## The minimum direct gaps of crystals with the half-Heusler structure

For 8 crystals with the half-Heusler structure, we calculated the minimum direct gaps with HSE06 in VASP 6.6.1, and the results are listed in the table. The crystal structures were relaxed beforehand with a different method, PBE. The mean atomic mass follows from the formula of each crystal and was not calculated.

| crystal | mean atomic mass (u) | minimum direct gap (eV) |
|---|---|---|
| HfPtSi | 133.89 | 2.778 |
| ZrPtSi | 104.80 | 2.488 |
| ScNiBi | 104.21 | 1.364 |
| TiPtSi | 90.34 | 2.625 |
| NaAgO | 48.95 | 0.183 |
| KCuO | 39.55 | 0.858 |
| TiSO | 31.98 | 1.330 |
| KLiO | 20.68 | 3.892 |

The largest minimum direct gap in the table belongs to KLiO, at 3.892 eV, and the smallest to NaAgO, at 0.183 eV. The minimum direct gap and the mean atomic mass of these crystals do not follow each other in any clear way. Going down a group in TiPtSi 2.625 eV, ZrPtSi 2.488 eV, HfPtSi 2.778 eV does not give a steady trend in the minimum direct gap.